## Energy above the bulk and mean nearest-neighbour distance for a set of sheets that contain tellurium: calculated values

Calculations with CHGNet 0.3.0+D3(BJ) in the chgnet package were carried out for 12 sheets that contain tellurium. The table gives the resulting energy above the bulk and mean nearest-neighbour distance.

```
crystal              form  energy above the bulk (J/m²)  mean nearest-neighbour distance (Å)
MnBi2Te2Se2  single layer                          0.35                                2.873
Bi2Te3           2 layers                          0.36                                3.097
MnBi2Te4         2 layers                          0.34                                2.945
Sb2Te2Se     single layer                          0.39                                2.974
As2Te3       single layer                          0.54                                2.778
Ga2TeSe          2 layers                          0.42                                2.511
BiSbTe3          2 layers                          0.37                                3.039
Sb2Te3       single layer                          0.38                                3.025
WTeSe            3 layers                          0.64                                2.615
Sb4Te3Se3        2 layers                          0.39                                2.901
W2TeS3           2 layers                          0.55                                2.453
MoTeSe       single layer                          0.62                                2.611
```

The energy above the bulk ranges from 0.34 J/m² for MnBi2Te4 to 0.64 J/m² for WTeSe. A larger mean nearest-neighbour distance mostly goes together with a lower energy above the bulk in this table. Not every pair follows the trend, however. Sb2Te2Se has a larger mean nearest-neighbour distance than MnBi2Te2Se2, with 2.974 Å compared with 2.873 Å, but its energy above the bulk of 0.39 J/m² is higher than the 0.35 J/m² of MnBi2Te2Se2. Among the crystals in the table, 4 contain bismuth. Their mean energy above the bulk is 0.35 J/m², while that of the rest is 0.49 J/m².